I've put the surface energy and mean nearest-neighbour distance of 9 films that contain indium into the table below. The figures come from MACE-MPA-0+D3(BJ) calculations run in MACE.

\begin{tabular}{lrrrr}
\hline
crystal & crystal structure & film & surface energy (J/m²) & mean nearest-neighbour distance (Å) \\
\hline
GaInSb2(100) & Pmn2\_1 & 6.6 Å & 0.5 & 2.6872 \\
In2SeS(100) & Pmn2\_1 & 8.1 Å & 0.3 & 2.6212 \\
In5SbAs2P2(100) & I-4m2 & 8.6 Å & 0.6 & 2.5952 \\
GaIn2Sb2As(010) & Cm & 9.0 Å & 0.6 & 2.5897 \\
In2AsP(11-20) & P3m1 & 8.6 Å & 0.6 & 2.5600 \\
CuInS2(110) & I-42d & 5.9 Å & 0.7 & 2.2982 \\
In3AsPN(010) & Cm & 8.1 Å & 0.7 & 2.2776 \\
ScInO3(100) & C2/m & 17.2 Å & 1.2 & 2.0669 \\
InCuO2(11-20) & R-3m & 8.4 Å & 1.1 & 1.9185 \\
\hline
\end{tabular}

There is a general tendency for the mean nearest-neighbour distance to be smaller where the surface energy is higher. GaInSb2(100) has a higher surface energy than In2SeS(100) (0.5 J/m² against 0.3 J/m²), but its mean nearest-neighbour distance, 2.6872 Å, is larger than that of In2SeS(100), 2.6212 Å. ScInO3(100) has the highest surface energy in the table, at 1.2 J/m², and In2SeS(100) the lowest, at 0.3 J/m².